## Films that contain silicon, maximum atomic spin moment, surface energy and mean nearest-neighbour distance

The following 6 films that contain silicon are listed with their maximum atomic spin moment, surface energy and mean nearest-neighbour distance, as calculated in Quantum ESPRESSO 7.5 with PBEsol.

| crystal | crystal structure | film | max. spin moment of an atom (μB) | surface energy (J/m²) | mean nearest-neighbour distance (Å) |
|---|---|---|---|---|---|
| CoSi2(110) | P4/mmm | 3.8 Å | 0.00 | 1.68 | 2.28 |
| VNiSi(110) | half-Heusler | 7.7 Å | 0.00 | 2.18 | 2.29 |
| VMnSi4(100) | C2/m | 3.8 Å | 0.83 | 2.34 | 2.43 |
| Co3Si(0001) | P6_3/mmc | 3.9 Å | 1.42 | 2.15 | 2.39 |
| FeCoSi2(100) | P2_1 | 4.4 Å | 1.76 | 2.48 | 2.27 |
| Mn2NiSi(100) | I-4m2 | 3.6 Å | 3.56 | 2.47 | 2.35 |

In most cases, the larger the maximum atomic spin moment, the higher the surface energy. Co3Si(0001) and VNiSi(110) depart from this. The maximum atomic spin moment of Co3Si(0001) is larger (1.42 μB against 0.00 μB), but its surface energy is lower (2.15 J/m² against 2.18 J/m²).